Crystals that contain oxygen and their band gap, density and formation energy

The table below lists the band gap, density and formation energy of 8 crystals that contain oxygen. All values were calculated with PBE in VASP.

\begin{tabular}{lrrrr}
\hline
crystal & structure & band gap (eV) & density (g/cm³) & formation energy (eV/atom) \\
\hline
V2HgP4O14 & P-1 & 0.000 & 3.975 & -2.08 \\
CuScO2 & P-6m2 & 0.000 & 4.647 & -2.03 \\
AlGaO3 & I4/mcm & 0.526 & 4.926 & -2.00 \\
Zn5CoO6 & Cm & 0.000 & 5.398 & -1.30 \\
MgZnTe2O8 & P2 & 1.160 & 5.655 & -1.35 \\
Cu3AuO8 & Amm2 & 0.000 & 5.846 & -0.02 \\
Hf2In2O7 & C2/m & 2.591 & 6.792 & -2.53 \\
HfSn3O8 & P-42m & 1.566 & 7.819 & -1.99 \\
\hline
\end{tabular}

On the whole, the density increased with the band gap, so that crystals with a larger band gap mostly had a higher density. This did not hold for AlGaO3 and Cu3AuO8. The band gap of AlGaO3, 0.526 eV, exceeded that of Cu3AuO8, 0.000 eV, but the density of AlGaO3 was lower, at 4.926 g/cm³ against 5.846 g/cm³. The density was highest for HfSn3O8, at 7.819 g/cm³, and lowest for V2HgP4O14, at 3.975 g/cm³.